The following 20 crystals that contain gallium were calculated with rev-vdW-DF2 in VASP 6.6.1. The table gives their mean nearest-neighbour distance and formation energy. The mean atomic mass is not a calculated result but follows directly from the formula.

| crystal | mean atomic mass (u) | mean nearest-neighbour distance (Å) | formation energy (eV/atom) |
|---|---|---|---|
| GaGe2SbTe5 (P3m1) | 108 | 2.9283 | −0.120 |
| GaInBiCl (P3m1) | 107 | 2.7830 | −0.281 |
| Ga2Ge2Te5 (R3m) | 103 | 2.8109 | −0.153 |
| MgGaAgPt (F-43m) | 99 | 2.7641 | −0.337 |
| GaTe (zinc blende) | 99 | 2.8473 | −0.018 |
| GaInSbBr (P3m1) | 97 | 2.7935 | −0.215 |
| Ga4GeTe6S (P-3m1) | 96 | 2.7754 | −0.176 |
| Ga2Ge2Se5 (P-3m1) | 76 | 2.6542 | −0.346 |
| Ga4As (P-43m) | 71 | 2.5154 | 0.153 |
| GaMo2C (R3m) | 68 | 2.2699 | −0.164 |
| SrGaCuP2 (I-4m2) | 57 | 2.6050 | −0.575 |
| GaGeSbS4 (R3m) | 56 | 2.5373 | −0.430 |
| ZnGa2S4 (R3m) | 48 | 2.3216 | −0.709 |
| Ga7InN8 (Cmm2) | 45 | 1.9264 | −0.275 |
| GaB5Sb3N3 (P-6m2) | 44 | 1.9944 | 1.196 |
| GaB7Sb4N4 (Pmm2) | 43 | 1.6699 | 0.242 |
| CrGaS2Cl2 (Pmm2) | 43 | 2.3891 | −0.942 |
| Ga2B2AsN3 (P-6m2) | 35 | 1.8155 | 0.267 |
| Ga3B3P2N4 (P-6m2) | 30 | 1.8602 | 0.714 |
| GaB2N3 (P-6m2) | 22 | 1.6344 | −0.284 |

Of the crystals in the table, GaB5Sb3N3 has the highest formation energy, at 1.196 eV/atom, and CrGaS2Cl2 has the lowest formation energy, at −0.942 eV/atom. No consistent trend links the formation energy to the mean nearest-neighbour distance across these crystals. Despite a similar formation energy of −0.281 eV/atom for GaInBiCl and −0.284 eV/atom for GaB2N3, the two differ in mean nearest-neighbour distance: 2.7830 Å against 1.6344 Å. Splitting the table, the 5 crystals that contain boron give a mean formation energy of 0.427 eV/atom and the others a mean of −0.306 eV/atom. Calculations of this kind do not show whether all of these crystals can be made. Some of them exist only on paper.